We ran r2SCAN calculations in VASP for 13 crystals of space group Cm, and the table shows the resulting volume per atom and minimum direct gap.

| crystal | volume per atom (Å³) | minimum direct gap (eV) |
|---|---|---|
| Ga4InSb5 | 30.1 | 0.22 |
| MgTiS3 | 20.0 | 0.31 |
| ZnCdHgTe3 | 32.9 | 0.68 |
| Mg3Zn3Cd2O8 | 12.9 | 1.05 |
| Ga3InAs2P2 | 22.8 | 1.15 |
| AlGa2InP4 | 21.6 | 1.53 |
| YSc3AlN5 | 11.6 | 1.63 |
| Y2ScInN4 | 13.4 | 1.72 |
| Al3In2BN6 | 11.1 | 2.02 |
| MgSiGeSnN4 | 12.6 | 2.07 |
| Mg2GeSnO4 | 12.9 | 2.41 |
| Zn2Al3GaO8 | 9.9 | 2.93 |
| InBiO3 | 16.2 | 3.47 |

The largest minimum direct gap in this set belongs to InBiO3 (3.47 eV). The smallest belongs to Ga4InSb5 (0.22 eV). As a rule of thumb for this set, the larger the volume per atom, the smaller the minimum direct gap, with some exceptions. An example that goes the other way: the volume per atom of InBiO3 (16.2 Å³) is larger than that of YSc3AlN5 (11.6 Å³), and still InBiO3 has a larger minimum direct gap, 3.47 eV compared with 1.63 eV.